# Computed effective hole mass and band gap for crystals that contain cadmium

We calculated the effective hole mass and band gap of 9 crystals that contain cadmium with PBEsol in GPAW 26.7.0 and list the results below. Geometries come from a separate, earlier relaxation with PBE.

```
crystal,structure,hole mass (mₑ),band gap (eV)
Cd6TeSe2S3,P31m,0.2,0.388
Zn3CdTe4,P3m1,0.2,0.683
MgZn2CdTe4,P3m1,0.2,0.913
MgZn2CdSe4,P-42m,0.3,1.117
Zn2Cd2SeS3,Pm,0.3,0.746
ZnCd5SeS5,P3m1,0.4,0.598
MgCd3S4,Amm2,0.4,1.306
ZrCdB2O6,R-3,1.2,3.651
CdCO3,R-3c,1.7,2.482
```

The band gap ranges from 0.388 eV for Cd6TeSe2S3 to 3.651 eV for ZrCdB2O6. Ordered by band gap, the crystals fall roughly into the same order of effective hole mass. One departure from this trend concerns MgZn2CdTe4 and ZnCd5SeS5. Although the band gap of MgZn2CdTe4 is larger (0.913 eV versus 0.598 eV), its effective hole mass is smaller (0.2 mₑ versus 0.4 mₑ). Averaged over the 5 crystals that contain zinc, the band gap is 0.811 eV, against 1.957 eV for the rest.